### Ionisation energy, electron affinity and band gap for films with (110) faces

We calculated the ionisation energy, electron affinity and band gap of 7 films with (110) faces with LDA, using CP2K, and the results are listed below. Before running these calculations, we relaxed all structures with PBE.

| crystal | crystal structure | film | ionisation energy (eV) | electron affinity (eV) | band gap (eV) |
|---|---|---|---|---|---|
| In2SbP(110) | – | 8 Å, Sb at the surface | 4.45 | 3.9 | 0.534 |
| GaAs(110) | zinc blende | 10.2 Å | 4.98 | 4.2 | 0.745 |
| SiC(110) | zinc blende | 10.8 Å, H-capped | 5.05 | 3.2 | 1.819 |
| MgZnTe2(110) | Pmc2_1 | 7.8 Å | 5.77 | 3.8 | 2.017 |
| Cs2KScCl6(110) | Fm-3m | 11.7 Å | 6.72 | 3.2 | 3.523 |
| LaOF(110) | half-Heusler | 10.2 Å | 5.02 | 1.2 | 3.873 |
| K2NaCl3(110) | I4/mmm | 12.4 Å | 6.46 | 1.9 | 4.539 |

On the whole, a larger band gap goes with a smaller electron affinity in this table. Expect some exceptions. An example that breaks the pattern: GaAs(110) (band gap 0.745 eV, electron affinity 4.2 eV) and In2SbP(110) (band gap 0.534 eV, electron affinity 3.9 eV). Although the band gap of GaAs(110) is larger, its electron affinity is larger. Among these crystals, GaAs(110) has the largest electron affinity (4.2 eV) and LaOF(110) the smallest (1.2 eV).